Volume per atom, formation energy and density of states near the Fermi level across a set of crystals that contain niobium

The table summarizes r2SCAN results from the unnamed code for the volume per atom, formation energy and density of states near the Fermi level of 14 crystals that contain niobium. The mean atomic mass is not a calculated result but follows directly from the chemical formula.

| crystal | structure | mean atomic mass (u) | volume per atom (Å³) | formation energy (eV/atom) | DOS within 0.2 eV of the Fermi level (states/eV per atom) |
|---|---|---|---|---|---|
| ZrNbN2 | P4/nmm | 53.04 | 11.417 | −1.523 | 0.4 |
| NbMo | Cmme | 94.43 | 16.718 | −0.064 | 0.6 |
| Nb2CuRu | P4/mmm | 87.61 | 15.447 | −0.036 | 0.7 |
| TiNb2WC4 | P3m1 | 58.20 | 12.729 | −0.177 | 0.5 |
| Nb2VSn | Ama2 | 88.87 | 17.549 | −0.151 | 1.3 |
| HfNbB4 | P6/mmm | 52.44 | 9.538 | −0.914 | 0.2 |
| NbV3Si4 | Pmmm | 44.76 | 13.483 | −0.305 | 0.6 |
| TaNb3C4 | Pm-3m | 63.46 | 11.213 | −0.710 | 0.3 |
| Ta3Nb2N5 | P-6m2 | 79.87 | 10.806 | −1.335 | 0.0 |
| Sr2ZrNbO6 | I4/m | 45.54 | 13.512 | −3.314 | 0.2 |
| Nb3W | Fm-3m | 115.64 | 17.345 | −0.024 | 1.1 |
| TiNb | CsCl type | 70.39 | 17.319 | 0.098 | 2.0 |
| Nb8Au | I4/mmm | 104.47 | 17.932 | −0.072 | 0.8 |
| NbWMo2 | F-43m | 117.16 | 16.185 | −0.070 | 0.5 |

Broadly, crystals with a higher formation energy also tend to have a higher density of states near the Fermi level. Not every crystal follows this pattern. Compare NbMo and Nb2VSn, whose formation energy values are −0.064 eV/atom and −0.151 eV/atom, respectively. Although the formation energy of NbMo is higher, its density of states near the Fermi level (0.6 states/eV per atom) is lower than that of Nb2VSn (1.3 states/eV per atom). Likewise, the formation energy of HfNbB4 (−0.914 eV/atom) is higher than that of ZrNbN2 (−1.523 eV/atom), even though the density of states near the Fermi level of HfNbB4 is lower: 0.2 states/eV per atom against 0.4 states/eV per atom. At one end of the range sits TiNb, with a formation energy of 0.098 eV/atom. At the other end is Sr2ZrNbO6, with −3.314 eV/atom.